# Calculated Debye temperature, longitudinal speed of sound and elastic constant C44 of crystals that contain ruthenium

The table lists the Debye temperature, longitudinal speed of sound and elastic constant C44 of 13 crystals that contain ruthenium, which we calculate with MACE-MPA-0 in MACE. Unlike the other columns, the mean atomic mass results from the formula alone.

| crystal | structure | elastic Debye temperature (K) | mean atomic mass (u) | longitudinal speed of sound (km/s) | C44 (GPa) |
|---|---|---|---|---|---|
| Sr3Ru2Br2O5 | I4/mmm | 268.67 | 59 | 4.18 | 15.91 |
| SrNbRu2Si2 | P4mm | 293.54 | 73 | 4.73 | 19.96 |
| CuAgIrRu | P3m1 | 300.49 | 116 | 4.38 | 37.86 |
| AlIn2RuO6 | R-3 | 448.34 | 45 | 5.85 | 53.79 |
| AlAgRhRu | F-43m | 315.27 | 85 | 4.94 | 60.47 |
| Al3NiIrRu | P3m1 | 444.93 | 72 | 6.02 | 75.76 |
| NiAgRu6 | P-6m2 | 429.18 | 97 | 5.99 | 90.50 |
| NiRu2 | P-3m1 | 488.34 | 87 | 6.21 | 100.91 |
| Pd3Ru | Cu3Au type | 344.54 | 105 | 4.92 | 111.29 |
| CoRhRu | P3m1 | 508.64 | 88 | 6.45 | 126.67 |
| Al2CoRu | I4/mmm | 582.08 | 53 | 7.10 | 128.71 |
| VRu3 | Cu3Au type | 451.30 | 89 | 6.22 | 148.40 |
| TaCo3Ru3Mo | P4mm | 442.53 | 95 | 5.88 | 150.56 |

Sorting by longitudinal speed of sound, we find that the Debye temperature mostly rises along with it. NiAgRu6 departs from this tendency. Its longitudinal speed of sound is higher than that of AlIn2RuO6 (5.99 km/s against 5.85 km/s), but its Debye temperature is lower (429.18 K against 448.34 K). Grouping the 3 crystals that contain cobalt gives a mean longitudinal speed of sound of 6.48 km/s. Outside this group the mean is 5.34 km/s.